Crystals that contain gold and their volume per atom and density of states near the Fermi level

For 11 crystals that contain gold, we calculated the volume per atom and density of states near the Fermi level with PBE+D3, running VASP 6.6.1. Here is what came out. The mean atomic mass is not a calculated result. It follows directly from the formula.

\begin{tabular}{lrrrr}
\hline
crystal & structure & mean atomic mass (u) & volume per atom (Å³) & DOS within 0.2 eV of the Fermi level (states/eV per atom) \\
\hline
CaAuBi & half-Heusler & 148.7 & 27.132 & 0.123 \\
In2Au & antifluorite & 142.2 & 23.917 & 0.347 \\
InAu & rock salt & 155.9 & 22.550 & 0.354 \\
Au2Bi & P6\_3/mmc & 201.0 & 21.808 & 0.372 \\
InAu & Cmmm & 155.9 & 20.913 & 0.352 \\
InAu & P4/mmm & 155.9 & 20.768 & 0.423 \\
InAu & CsCl type & 155.9 & 20.719 & 0.436 \\
Li2Mg3Au & P-3m1 & 47.3 & 17.762 & 0.338 \\
ZnAu & CsCl type & 131.2 & 15.860 & 0.238 \\
Zn2AgAu & Heusler & 108.9 & 15.732 & 0.241 \\
Zn2CuAu & Heusler & 97.8 & 14.268 & 0.240 \\
\hline
\end{tabular}

As a rough rule here, the higher the mean atomic mass, the higher the density of states near the Fermi level. Compare CaAuBi with Li2Mg3Au. The mean atomic mass is higher for CaAuBi (148.7 u against 47.3 u), but the density of states near the Fermi level of CaAuBi is lower (0.123 states/eV per atom against 0.338 states/eV per atom). A further exception is Au2Bi compared with InAu (CsCl type). Although the mean atomic mass of Au2Bi is higher (201.0 u versus 155.9 u), its density of states near the Fermi level is lower (0.372 states/eV per atom versus 0.436 states/eV per atom). The mean density of states near the Fermi level is 0.382 states/eV per atom among the 5 crystals that contain indium and 0.259 states/eV per atom among those that don't. InAu (CsCl type) comes out on top for density of states near the Fermi level with 0.436 states/eV per atom, while CaAuBi sits at the bottom with 0.123 states/eV per atom.